## Minimum direct gap, mean nearest-neighbour distance and surface energy calculated for films with (100) faces

The table below gives minimum direct gap, mean nearest-neighbour distance and surface energy for 7 films with (100) faces. All values were obtained from r2SCAN calculations carried out in GPAW 26.7.0.

| crystal | crystal structure | film | minimum direct gap (eV) | mean nearest-neighbour distance (Å) | surface energy (J/m²) |
|---|---|---|---|---|---|
| NaAlSi(100) | P4/nmm | 12.3 Å | 0.2 | 2.7064 | 0.7 |
| Tl2CdGeTe4(100) | I-42m | 12.5 Å | 1.1 | 2.8566 | 0.2 |
| InCl(100) | Cmcm | 8.6 Å | 2.0 | 2.8114 | 0.1 |
| Al3As2P(100) | I-4m2 | 8.0 Å | 2.0 | 2.3866 | 0.9 |
| Cd2TeSe(100) | Pmn2_1 | 4.4 Å | 2.6 | 2.6257 | 0.2 |
| ZrBN2Cl(100) | I-4m2 | 3.9 Å | 3.3 | 1.6443 | 0.4 |
| HfO2(100) | P4_2/nmc | 7.1 Å | 4.3 | 2.0134 | 1.3 |

Crystals with a larger mean nearest-neighbour distance tend to have a smaller minimum direct gap, although the trend is not strict. Tl2CdGeTe4(100) runs against this trend. Its mean nearest-neighbour distance is larger than that of NaAlSi(100) (2.8566 Å against 2.7064 Å), yet its minimum direct gap is larger (1.1 eV against 0.2 eV).